The table below lists the ionisation energy, surface energy and band gap of 14 films that contain potassium, as calculated with PBE in GPAW.

| crystal | crystal structure | film | ionisation energy (eV) | surface energy (J/m²) | band gap (eV) |
|---|---|---|---|---|---|
| KClO4(001) | Pnma | 11.2 Å | 7.3 | 0.1 | 5.512 |
| KCdCl3(010) | Pnma | 8.1 Å | 7.1 | 0.2 | 3.658 |
| KBH4(110) | F-43m | 4.7 Å | 6.7 | 0.2 | 5.435 |
| KF(001) | rock salt | 16.3 Å | 6.0 | 0.2 | 5.184 |
| KI(001) | rock salt | 14.4 Å | 5.7 | 0.1 | 3.825 |
| KYC4(010) | C2/m | 7.7 Å | 5.7 | 0.5 | 2.672 |
| KYS2(11-20) | R-3m | 4.1 Å | 5.3 | 0.5 | 3.038 |
| K6BrCl5(110) | P2/m | 7.9 Å | 5.3 | 0.4 | 3.364 |
| Rb2KScH6(110) | Fm-3m | 6.5 Å | 4.4 | 0.2 | 3.019 |
| Rb2KCrF6(110) | Fm-3m | 12.7 Å | 4.0 | 0.3 | 2.038 |
| K2Te(111) | antifluorite | 19.0 Å | 3.5 | 0.1 | 2.072 |
| K2Pb2SbP(11-20) | P3m1 | 6.7 Å | 3.5 | 0.3 | 0.528 |
| KTiS2(11-20) | R-3m | 3.7 Å | 3.4 | 0.2 | 0.340 |
| RbKH2(11-20) | R-3m | 8.3 Å | 3.3 | 0.3 | 2.375 |

- The ionisation energy and the band gap are seen to rise together in most cases, so that crystals with a higher ionisation energy tend to show a larger band gap.
- The trend does not hold for K2Pb2SbP(11-20) and RbKH2(11-20): although K2Pb2SbP(11-20) has the higher ionisation energy of the two (3.5 eV against 3.3 eV), its band gap of 0.528 eV is smaller than the 2.375 eV of RbKH2(11-20).
- A further exception is given by KCdCl3(010) and KF(001): KCdCl3(010) has the higher ionisation energy (7.1 eV against 6.0 eV), yet its band gap of 3.658 eV is smaller than the 5.184 eV found for KF(001).
- The ionisation energy ranges from 3.3 eV for RbKH2(11-20) to 7.3 eV for KClO4(001).
- A mean ionisation energy of 6.6 eV is obtained for the 3 crystals that contain chlorine, and one of 4.7 eV for the rest.